Below are net spin moment per atom and Fermi velocity of 9 crystals that contain cobalt. We calculated them with VASP at the optB86b-vdW level. Structure relaxation was done separately, with PBEsol. The mean atomic mass is not a calculated result. It follows from the formula.

```
crystal	net moment per atom (μB)	mean Fermi velocity (×10⁵ m/s)	mean atomic mass (u)
FeCo (Cmmm)	2.137	3.52	57.39
FeCo3 (R-3m)	1.770	2.88	58.16
CoNi2 (fluorite)	1.037	1.34	58.77
CoRh2 (fluorite)	0.992	2.09	88.25
CrAlCo2 (Heusler)	0.750	1.24	49.21
CoAg2 (fluorite)	0.575	1.76	91.56
CoRu2 (fluorite)	0.497	3.10	87.02
FeCoB2 (Amm2)	0.164	1.97	34.10
Ti2CoCu (P4/mmm)	0.000	2.27	54.55
```

FeCo has the highest Fermi velocity here (3.52 ×10⁵ m/s). CrAlCo2 has the lowest (1.24 ×10⁵ m/s). The table shows no clear link between Fermi velocity and net spin moment per atom.